### Calculated density and formation energy for crystals of space group P3m1 that contain sulfur

The table below lists the density and formation energy of 8 crystals of space group P3m1 that contain sulfur, all calculated with PBE+D3(BJ) in Quantum ESPRESSO.

```
crystal     density (g/cm³)  formation energy (eV/atom)
Mg6SeS5               2.337                       −1.46
Li4Ga4Se7S            4.058                       −0.63
Zn6SeS5               4.394                       −0.83
Cd6SeS5               4.909                       −0.65
In2SeS                5.093                       −0.52
Sn2TeSeS2             5.580                       −0.35
In2Se2S               5.689                       −0.53
Hg6SeS5               7.524                       −0.19
```

As a general pattern, the density tends to be higher where the formation energy is higher. Some crystals may not follow it. Looking closely, Li4Ga4Se7S and Zn6SeS5 do not fit the pattern. The formation energy is −0.63 eV/atom for Li4Ga4Se7S and −0.83 eV/atom for Zn6SeS5, while the density is 4.058 g/cm³ for Li4Ga4Se7S and 4.394 g/cm³ for Zn6SeS5, so the density of Li4Ga4Se7S is lower. Here is a series in which only one element moves down its group: Zn6SeS5 4.394 g/cm³, Cd6SeS5 4.909 g/cm³, Hg6SeS5 7.524 g/cm³. The density grows with each step.